**Crystals of space group C2/m: calculated minimum direct gaps**

For 13 crystals of space group C2/m, the minimum direct gaps were calculated with rSCAN, using VASP, and are summarised in the table. The geometries were taken from an earlier relaxation with PBE. Unlike the other values, the mean atomic mass was not calculated but taken from the formula.

| crystal | mean atomic mass (u) | minimum direct gap (eV) |
|---|---|---|
| Na2CO3 | 17.7 | 4.52 |
| AlGaO3 | 28.9 | 3.99 |
| Sc2Ga2SiO8 | 29.6 | 3.60 |
| MgSnO3 | 38.2 | 2.57 |
| Ga2In2SiO8 | 40.4 | 2.13 |
| SnPbO3 | 74.8 | 2.00 |
| Ta2Cu2O7 | 54.6 | 1.81 |
| V2Cu2O7 | 31.0 | 1.50 |
| ZnPb5Se2S4 | 115.6 | 1.42 |
| CdPb5Se2S4 | 119.5 | 1.19 |
| Si2Sn | 58.3 | 0.79 |
| YSc6InN8 | 36.6 | 0.79 |
| GePb5Se2S4 | 116.2 | 0.61 |

The minimum direct gap and the mean atomic mass tend to move in opposite directions, a larger minimum direct gap usually being accompanied by a lower mean atomic mass. The tendency does not hold for SnPbO3 compared with YSc6InN8. With minimum direct gap values of 2.00 eV and 0.79 eV, their mean atomic masses are 74.8 u and 36.6 u, so the mean atomic mass of SnPbO3 is higher.